The table below lists the change in volume per atom and distance to the site's neighbours of 14 point defects in crystals that contain silicon, all calculated with PET-OMat-S in UPET 0.3.1.

| crystal | crystal structure | defect | change in volume (%) | mean distance to neighbours (Å) |
|---|---|---|---|---|
| Si5Ge3 | R3m | Al-doped, cell of 32 atoms | 1.1 | 2.43 |
| PdPtSi2 | Pmc2_1 | 6.25% Sn, +2.4% biaxial strain in the (010) plane | 1.3 | 2.78 |
| TiSi | Cmmm | Zr-doped, +1.2% biaxial strain in the (100) plane, cell of 32 atoms | 1.2 | 2.83 |
| Si7Ge8Sn | Cm | P-doped, cell of 32 atoms | −0.9 | 2.37 |
| SiC | I-4m2 | 3.7% B, +1% biaxial strain in the (001) plane | −0.6 | 1.78 |
| HfSiO4 | I4_1/amd | Zn-doped, cell of 48 atoms | 1.8 | 1.86 |
| Si4SnC5 | P3m1 | 20% B | 4.5 | 2.04 |
| Si3N4 | I-43d | 8.33% Sb | 4.2 | 2.03 |
| Si4Sn | I-4m2 | 6.25% Co | −1.8 | 2.37 |
| TiSi2 | Fddd | 6.25% Sn, −3% biaxial strain in the (010) plane | 1.8 | 2.73 |
| WMoSi2Ge2 | P4mm | 12.5% Ga | 0.0 | 2.69 |
| Si2Sn | P3m1 | Sb-doped, cell of 36 atoms | 0.1 | 2.62 |
| WSi2 | P6_222 | Pt-doped, cell of 27 atoms | 1.6 | 2.66 |
| SiGe2C | R3m | 25% Ga | 3.5 | 2.27 |

In this set of crystals, the distance to the site's neighbours does not tell us much about the change in volume per atom. The two show no clear connection.